### Computed mean nearest-neighbour distance and minimum direct gap of crystals of space group R3m

Listed below are 13 crystals of space group R3m together with their mean nearest-neighbour distance and minimum direct gap. These quantities were computed with r2SCAN+rVV10, and the calculations were run in VASP 6.6.1. The mean atomic mass requires no calculation of the crystal, since it is fixed by the chemical formula.

| crystal | mean nearest-neighbour distance (Å) | minimum direct gap (eV) | mean atomic mass (u) |
|---|---|---|---|
| MgTiO3 | 1.872 | 3.692 | 24.0 |
| ZnSnO3 | 2.029 | 0.382 | 46.4 |
| YScN2 | 2.143 | 2.586 | 40.5 |
| MgZnBrN | 2.281 | 1.718 | 45.9 |
| GaAlAs2 | 2.449 | 1.354 | 61.6 |
| Mg2PBr | 2.482 | 0.766 | 39.9 |
| Mg2AsBr | 2.546 | 0.460 | 50.9 |
| WTeSe | 2.600 | 1.470 | 130.1 |
| CsGeCl3 | 2.662 | 1.965 | 62.4 |
| WTe2 | 2.721 | 1.168 | 146.3 |
| AsPTe2Se | 2.750 | 0.640 | 88.0 |
| MgTe | 2.788 | 3.126 | 76.0 |
| MgSnTeS | 2.798 | 1.089 | 75.7 |

Crystals with a larger mean nearest-neighbour distance generally have a higher mean atomic mass as well, although the relation is not strict. A counterexample is provided by Mg2PBr and ZnSnO3. With a mean nearest-neighbour distance of 2.482 Å, Mg2PBr exceeds the 2.029 Å of ZnSnO3 in this respect, yet its mean atomic mass is lower: 39.9 u, as opposed to 46.4 u for ZnSnO3. The crystals WTe2 and AsPTe2Se are almost equal in mean nearest-neighbour distance (2.721 Å and 2.750 Å) but distinctly different in mean atomic mass (146.3 u and 88.0 u).